For 19 crystals of space group P6/mmm, densities were calculated with PBE in VASP and are tabulated below. Unlike the other columns, the mean atomic mass follows from the formula alone.

```
crystal   mean atomic mass (u)  density (g/cm³)
Be4Pt2Os                 88.06             10.7
LuCd3O2                  90.70              8.4
AlCu2                    51.36              6.5
HfWSi3                   89.32              6.4
ZnTe3O                   92.84              6.1
Sn3C2                    76.03              6.1
Ge5Sn                    80.31              6.0
InH                      57.91              5.7
NbInS4                   55.99              5.1
Zn2BeTe3                 87.10              5.1
PbB10                    28.66              5.0
AlGa2As3                 65.20              4.7
GaP2                     43.89              4.2
Na3RuOs                  72.05              4.0
Li2Zn3S                  40.35              3.8
TiSi6                    30.91              3.0
LiMgB4                   12.41              2.2
NaMn                     38.96              2.2
NaCl                     29.22              1.1
```

Crystals whose mean atomic mass is higher tend to have a higher density as well. An exception: Zn2BeTe3 has the higher mean atomic mass (87.10 u against 51.36 u for AlCu2) but a lower density (5.1 g/cm³ against 6.5 g/cm³).

Zn2BeTe3 has the heavier atoms, yet it is less dense than AlCu2. This is because each atom takes up more room (28.38 Å³ against 13.05 Å³). With almost equal mean atomic masses of 88.06 u and 87.10 u, Be4Pt2Os and Zn2BeTe3 still differ clearly in density: 10.7 g/cm³ against 5.1 g/cm³.